**Density and volume per atom across crystals of space group P4/nmm**

For this table we took 11 crystals of space group P4/nmm and ran PBE calculations in VASP 6.6.1 to get their density and volume per atom. Unlike the other columns, the mean atomic mass needed no calculation, since the formula fixed it.

| crystal | mean atomic mass (u) | density (g/cm³) | volume per atom (Å³) |
|---|---|---|---|
| LaPd2Sb2 | 119.05 | 8.48 | 23.3 |
| YPd2Sb2 | 109.05 | 8.04 | 22.5 |
| LuHS | 69.35 | 7.94 | 14.5 |
| BaZnNF | 58.93 | 5.94 | 16.5 |
| LiZnN | 28.78 | 4.54 | 10.5 |
| CePt2Si2 | 117.29 | 10.93 | 17.8 |
| Fe2P | 47.55 | 7.00 | 11.3 |
| LaGa2Pd2 | 98.24 | 8.15 | 20.0 |
| PrClO | 64.12 | 5.65 | 18.8 |
| NbCr2WN2 | 68.13 | 10.29 | 11.0 |
| BaCuSbF | 85.41 | 6.09 | 23.3 |

On the whole, volume per atom and mean atomic mass moved together here. Where the volume per atom was larger, the mean atomic mass was mostly higher. Take BaCuSbF and CePt2Si2. BaCuSbF had a larger volume per atom (23.3 Å³ vs. 17.8 Å³) but a lower mean atomic mass (85.41 u vs. 117.29 u), which went against the trend. Among the 3 crystals that contain antimony, the average volume per atom was 23.0 Å³, against 15.1 Å³ among all the others.